## Ionisation energy and minimum direct gap for a set of films with (010) faces

The following 6 films with (010) faces were calculated with PBE+D3 in SIESTA 5.4.2, and the table gives their ionisation energy and minimum direct gap. The input structures were relaxed with PBEsol prior to this work.

```
crystal          crystal structure    film  ionisation energy (eV)  minimum direct gap (eV)
Al2GaInSb4(010)                 Cm  11.0 Å                     4.5                      0.8
GaIn2As2P(010)                Imm2   4.2 Å                     4.8                      1.1
MgGeN2(010)                 Pna2_1   6.6 Å                     5.2                      2.2
Li2ZnGeO4(010)                C2/m   4.4 Å                     5.3                      1.6
Na2Ag3Cl5(010)                C2/m   3.9 Å                     5.5                      3.1
LaBO3(010)                    Pnma   5.1 Å                     6.1                      3.8
```

LaBO3(010) has the largest minimum direct gap in this set (3.8 eV). The smallest value is that of Al2GaInSb4(010) (0.8 eV). In general, the ionisation energy is higher where the minimum direct gap is larger. The relation is a tendency, not a rule. A counterexample is MgGeN2(010) against Li2ZnGeO4(010): its minimum direct gap is larger (2.2 eV against 1.6 eV), but its ionisation energy of 5.2 eV is lower than the 5.3 eV of Li2ZnGeO4(010).